The table lists the density and lattice parameter a of 10 crystals with the fcc structure. All values were calculated with BLYP+D4 in VASP.

| crystal | density (g/cm³) | a (Å) |
|---|---|---|
| Al | 2.8 | 3.990 |
| Ti | 4.6 | 4.093 |
| Sb | 7.4 | 4.791 |
| Ni | 9.1 | 3.498 |
| Ag | 10.3 | 4.113 |
| Pd | 11.5 | 3.950 |
| Hf | 13.2 | 4.482 |
| Au | 18.2 | 4.159 |
| W | 18.6 | 4.032 |
| Pt | 20.6 | 3.977 |

The lattice parameter a ranges from 3.498 Å for Ni to 4.791 Å for Sb. In this table the lattice parameter a and the density show no clear relation. A similar lattice parameter a does not mean a similar density. Al and Pt show this. Their lattice parameters a are 3.990 Å and 3.977 Å, their densities 2.8 g/cm³ and 20.6 g/cm³.